We report the mean nearest-neighbour distance and density of 12 crystals of space group Pm-3. The values were obtained from HSE06 calculations in the unnamed plane-wave code. The calculations do not provide the mean atomic mass. It is obtained from the formula of each crystal.

| crystal | mean nearest-neighbour distance (Å) | mean atomic mass (u) | density (g/cm³) |
|---|---|---|---|
| Ta6RhIr | 2.641 | 172.6 | 17.0 |
| Ta6AlNi | 2.620 | 146.4 | 14.5 |
| Nb6CoRh | 2.607 | 89.9 | 9.1 |
| RhIrW6 | 2.554 | 174.8 | 18.9 |
| RhIrMo6 | 2.533 | 108.9 | 12.0 |
| V6SnPb | 2.524 | 78.9 | 8.7 |
| Ti6AlNi | 2.510 | 46.6 | 4.9 |
| V6SnSb | 2.501 | 68.3 | 7.7 |
| V6GeSn | 2.433 | 62.1 | 7.4 |
| V6CoRh | 2.367 | 58.4 | 7.7 |
| V6SiSn | 2.349 | 56.6 | 6.8 |
| V6AlSn | 2.324 | 56.4 | 6.6 |

The mean nearest-neighbour distance is largest for Ta6RhIr and smallest for V6AlSn. On the whole, the mean atomic mass and the mean nearest-neighbour distance rise together, with a higher mean atomic mass mostly matching a larger mean nearest-neighbour distance. V6CoRh and Ti6AlNi run against this tendency. V6CoRh has the higher mean atomic mass of the two (58.4 u against 46.6 u), yet its mean nearest-neighbour distance is smaller (2.367 Å against 2.510 Å).